Computed minimum direct gap, ionisation energy and mean nearest-neighbour distance, films that contain tellurium

The table below gives calculated minimum direct gap, ionisation energy and mean nearest-neighbour distance for 16 films that contain tellurium, obtained with PBEsol as implemented in VASP 6.6.1.

```
crystal            crystal structure    film  minimum direct gap (eV)  ionisation energy (eV)  mean nearest-neighbour distance (Å)
AgAuTe(100)                     Cmcm   4.4 Å                     2.01                    5.36                                 2.62
ZnHgTeSe(11-20)                 P3m1   4.3 Å                     1.97                    5.63                                 2.47
HgCdTe2(11-20)                  P3m1   4.6 Å                     1.93                    5.36                                 2.73
Zn5Te2Se3(100)                  Imm2   8.2 Å                     1.84                    5.48                                 2.44
Cd4Te2SeS(11-20)                 R3m   8.8 Å                     1.37                    5.51                                 2.62
Cd5Te4Se(11-20)                  R3m   9.1 Å                     1.36                    5.36                                 2.72
MgHgTeSe(11-20)                 P3m1   8.9 Å                     1.27                    5.70                                 2.61
TeO2(001)                   P4_12_12   5.6 Å                     1.25                    5.92                                 1.91
GaAgTeSe(11-20)                 P3m1   5.8 Å                     1.24                    5.34                                 2.51
Cd2TeSe(11-20)                   R3m  11.1 Å                     1.15                    5.41                                 2.65
LiAgTe(110)             half-Heusler  11.5 Å                     1.09                    4.33                                 2.76
SnPb4Te5(11-20)                 R-3m   4.5 Å                     0.95                    4.65                                 3.00
SnPbTeSe(11-20)                  R3m   8.8 Å                     0.78                    4.61                                 2.84
GaIn3Te4(100)                  I-42m   4.1 Å                     0.64                    4.89                                 2.87
Ge4SnTe4Se(11-20)                R3m   6.3 Å                     0.49                    4.73                                 2.66
CaPbTe2(11-20)                  R-3m   6.8 Å                     0.43                    4.17                                 3.10
```

The values of minimum direct gap span from 0.43 eV (CaPbTe2(11-20)) up to 2.01 eV (AgAuTe(100)). On the whole, minimum direct gap and ionisation energy rise together: where the minimum direct gap is larger, the ionisation energy tends to be higher as well.

One counter-example is AgAuTe(100), whose minimum direct gap of 2.01 eV is larger than the 1.25 eV of TeO2(001). Even so, its ionisation energy is lower, at 5.36 eV compared with 5.92 eV. HgCdTe2(11-20) and MgHgTeSe(11-20) also run against the trend. At 1.93 eV, the minimum direct gap of HgCdTe2(11-20) is larger than that of MgHgTeSe(11-20), which is 1.27 eV. Even so, HgCdTe2(11-20) has the lower ionisation energy: 5.36 eV, compared with 5.70 eV for MgHgTeSe(11-20). The mean minimum direct gap is 0.72 eV for the 3 crystals that contain lead and 1.35 eV for those that do not.